Below are 15 films that contain tantalum with their surface energy and mean nearest-neighbour distance. The values were calculated with PET-OMat-S, using UPET 0.3.1.

\begin{tabular}{lrrrr}
\hline
crystal & crystal structure & film & surface energy (J/m²) & mean nearest-neighbour distance (Å) \\
\hline
Ta2AsP(100) & Imm2 & 8.4 Å & 2.322 & 2.50 \\
YTaBe2Si2(11-20) & P-3m1 & 7.4 Å & 1.551 & 2.36 \\
TaMnSi4(100) & C2/m & 3.9 Å & 1.723 & 2.48 \\
TaAs(11-20) & WC type & 10.1 Å & 1.746 & 2.61 \\
TaCuO3(11-20) & R-3c & 7.8 Å & 0.859 & 1.90 \\
TaNbN2(010) & Pmm2 & 13.2 Å & 2.642 & 2.18 \\
TaNbSb2(010) & Imm2 & 9.3 Å & 1.643 & 2.78 \\
TaSi3C4(11-20) & P3m1 & 6.3 Å & 2.106 & 1.85 \\
TaNi2(001) & I4/mmm & 7.8 Å & 2.404 & 2.56 \\
TaNO(001) & P2\_1/c & 7.7 Å & 1.675 & 1.96 \\
TaW2Si6(100) & C2/m & 4.0 Å & 1.980 & 2.46 \\
Ta2GaC(10-10) & P6\_3/mmc & 5.4 Å & 2.475 & 2.28 \\
TiTa2C3(100) & C2/m & 19.8 Å & 1.411 & 2.17 \\
Ta3B2(100) & P4/mbm & 9.3 Å & 3.092 & 2.16 \\
TaGa3(100) & I4/mmm & 9.5 Å & 1.421 & 2.71 \\
\hline
\end{tabular}

Sorting by surface energy does not sort the mean nearest-neighbour distance in any recognizable way. TiTa2C3(100) and TaGa3(100) have nearly the same surface energy (1.411 J/m² and 1.421 J/m²) but clearly different mean nearest-neighbour distances (2.17 Å and 2.71 Å).